Results for crystals that contain aluminium: minimum direct gap, minimum optical phonon frequency, maximum zone-centre phonon frequency without LO shift and formation energy

The table below gives the minimum direct gap, minimum optical phonon frequency, maximum zone-centre phonon frequency without LO shift and formation energy of 12 crystals that contain aluminium, as calculated with PBEsol in Quantum ESPRESSO.

```json
[
  {"crystal": "Al3AsP2 (Imm2)", "minimum direct gap (eV)": 1.44, "min. optical phonon at Γ (cm⁻¹)": 106.2, "max. phonon at Γ, no LO shift (cm⁻¹)": 432, "formation energy (eV/atom)": -0.5284},
  {"crystal": "Y2ScAlN4 (P-42m)", "minimum direct gap (eV)": 0.86, "min. optical phonon at Γ (cm⁻¹)": 130.7, "max. phonon at Γ, no LO shift (cm⁻¹)": 602, "formation energy (eV/atom)": -1.4514},
  {"crystal": "ScAlGa2O6 (R-3)", "minimum direct gap (eV)": 3.84, "min. optical phonon at Γ (cm⁻¹)": 139.8, "max. phonon at Γ, no LO shift (cm⁻¹)": 685, "formation energy (eV/atom)": -2.5683},
  {"crystal": "Al2CuAsSe2 (I-4m2)", "minimum direct gap (eV)": 0.65, "min. optical phonon at Γ (cm⁻¹)": 60.0, "max. phonon at Γ, no LO shift (cm⁻¹)": 397, "formation energy (eV/atom)": -0.5298},
  {"crystal": "Y2AlInN4 (P2/m)", "minimum direct gap (eV)": 1.52, "min. optical phonon at Γ (cm⁻¹)": 37.9, "max. phonon at Γ, no LO shift (cm⁻¹)": 624, "formation energy (eV/atom)": -1.0991},
  {"crystal": "Al5As4P (I-4)", "minimum direct gap (eV)": 1.77, "min. optical phonon at Γ (cm⁻¹)": 111.1, "max. phonon at Γ, no LO shift (cm⁻¹)": 405, "formation energy (eV/atom)": -0.4640},
  {"crystal": "Al2BAs3 (Imm2)", "minimum direct gap (eV)": 0.91, "min. optical phonon at Γ (cm⁻¹)": 89.1, "max. phonon at Γ, no LO shift (cm⁻¹)": 599, "formation energy (eV/atom)": -0.1714},
  {"crystal": "Al2CO (P-6m2)", "minimum direct gap (eV)": 1.78, "min. optical phonon at Γ (cm⁻¹)": 299.1, "max. phonon at Γ, no LO shift (cm⁻¹)": 750, "formation energy (eV/atom)": -1.2333},
  {"crystal": "NbAlO4 (I-4m2)", "minimum direct gap (eV)": 1.88, "min. optical phonon at Γ (cm⁻¹)": 168.9, "max. phonon at Γ, no LO shift (cm⁻¹)": 697, "formation energy (eV/atom)": -2.8319},
  {"crystal": "Al3InO6 (R3)", "minimum direct gap (eV)": 3.76, "min. optical phonon at Γ (cm⁻¹)": 175.0, "max. phonon at Γ, no LO shift (cm⁻¹)": 703, "formation energy (eV/atom)": -2.6967},
  {"crystal": "AlIn4SbP4 (I-4)", "minimum direct gap (eV)": 0.77, "min. optical phonon at Γ (cm⁻¹)": 60.1, "max. phonon at Γ, no LO shift (cm⁻¹)": 395, "formation energy (eV/atom)": -0.2277},
  {"crystal": "ScAl3N4 (Pm-3m)", "minimum direct gap (eV)": 1.97, "min. optical phonon at Γ (cm⁻¹)": 255.5, "max. phonon at Γ, no LO shift (cm⁻¹)": 699, "formation energy (eV/atom)": -1.4098}
]
```

Where the maximum zone-centre phonon frequency without LO shift is higher, the formation energy is mostly lower. This does not hold for Al2BAs3 and Al2CuAsSe2. The maximum zone-centre phonon frequency without LO shift of Al2BAs3 is higher (599 cm⁻¹ against 397 cm⁻¹), but its formation energy is higher, at −0.1714 eV/atom against −0.5298 eV/atom. The 4 crystals that contain oxygen have a mean formation energy of −2.3325 eV/atom, and the others one of −0.7352 eV/atom.